Using SIESTA with LDA+U, we obtained the effective electron mass and lattice parameter a of 8 crystals of space group Amm2, listed below.

| crystal | electron mass (mₑ) | a (Å) |
|---|---|---|
| Ba2TiSnO6 | 0.3 | 8.042 |
| TiSnPb2O6 | 0.5 | 7.926 |
| HfTiGe2O6 | 0.5 | 7.700 |
| Li8SnPbO8 | 0.5 | 6.423 |
| Li8GeSnO8 | 0.6 | 6.159 |
| Li8SiSnO8 | 0.7 | 6.056 |
| Li8ZrSnO8 | 0.7 | 6.326 |
| Li8TiSnO8 | 0.8 | 6.194 |

The effective electron mass ranges from 0.3 mₑ for Ba2TiSnO6 to 0.8 mₑ for Li8TiSnO8. Crystals with a larger lattice parameter a tend to have a smaller effective electron mass.

Compare Li8ZrSnO8 and Li8GeSnO8: the lattice parameter a is larger for Li8ZrSnO8 (6.326 Å against 6.159 Å), while the effective electron mass of Li8ZrSnO8 is larger (0.7 mₑ against 0.6 mₑ). On average, the effective electron mass is 0.7 mₑ for the 5 crystals that contain lithium and 0.4 mₑ for the others. For Li8GeSnO8 and Li8TiSnO8, the lattice parameter a is almost the same (6.159 Å and 6.194 Å), while the effective electron mass differs markedly (0.6 mₑ and 0.8 mₑ).